## Calculated lattice parameter a and bulk modulus for crystals of the CsCl type

For each of 12 crystals of the CsCl type, the lattice parameter a and bulk modulus were calculated with EAM, using LAMMPS, and are entered in the table.

```
crystal   a (Å)  bulk modulus (GPa)
TiAu     3.3062                 132
ZrTa     3.4339                 149
AlNi     2.8320                 162
TiPt     3.2183                 170
FePd     2.9736                 170
CoMo     3.0149                 186
FeCo     2.8333                 188
TaMo     3.2220                 218
AuPt     3.2437                 226
CoW      3.0191                 261
FeW      3.0015                 276
WMo      3.1681                 295
```

Range of bulk modulus: from 132 GPa for TiAu up to 295 GPa for WMo. Between the lattice parameter a and the bulk modulus there is no clear connection in this set. Mean bulk modulus: 277 GPa for the 3 crystals that contain tungsten, 178 GPa for the rest.